The mean nearest-neighbour distance and density of states near the Fermi level given here for 14 crystals that contain germanium are calculated values (PW91, SIESTA). Values of the mean atomic mass were obtained from the formula, not from the calculations.

```
crystal,structure,mean atomic mass (u),mean nearest-neighbour distance (Å),DOS within 0.2 eV of the Fermi level (states/eV per atom)
Co2Ni2Si3Ge,Pm,49.0,2.30,0.37
Ni2SiGe,P2_1/m,54.5,2.33,0.32
ZrCoSi2Ge2,R3m,58.6,2.43,0.31
Ni2Ru2Si3Ge,Pm,59.6,2.39,0.37
Ni2Ge,P6_3/mmc,63.3,2.40,0.65
CoNiGe2,Pmn2_1,65.7,2.35,0.41
PdSiGe,P4/nmm,69.0,2.58,0.44
Zr2SiGe,Pmmm,70.8,2.75,0.39
Ni2Pd2SiGe3,Pm,72.0,2.40,0.35
Pd2SiGe,Pmn2_1,78.4,2.51,0.26
PdMoGe,P4/nmm,91.7,2.62,0.66
NiIrGe2,P2_1/m,99.0,2.44,0.31
LuIn2Ge,P4/mmm,119.3,3.07,0.40
SiGe2Pb3,P3m1,132.5,2.77,0.16
```

A higher mean atomic mass is mostly accompanied by a larger mean nearest-neighbour distance in this table. Compared with Zr2SiGe, NiIrGe2 has a higher mean atomic mass (99.0 u against 70.8 u) and nevertheless a smaller mean nearest-neighbour distance (2.44 Å against 2.75 Å). Likewise, the mean atomic mass of CoNiGe2 (65.7 u) is higher than that of ZrCoSi2Ge2 (58.6 u), while the mean nearest-neighbour distance of CoNiGe2 (2.35 Å) is smaller than that of ZrCoSi2Ge2 (2.43 Å). The mean nearest-neighbour distance ranges from 2.30 Å for Co2Ni2Si3Ge to 3.07 Å for LuIn2Ge.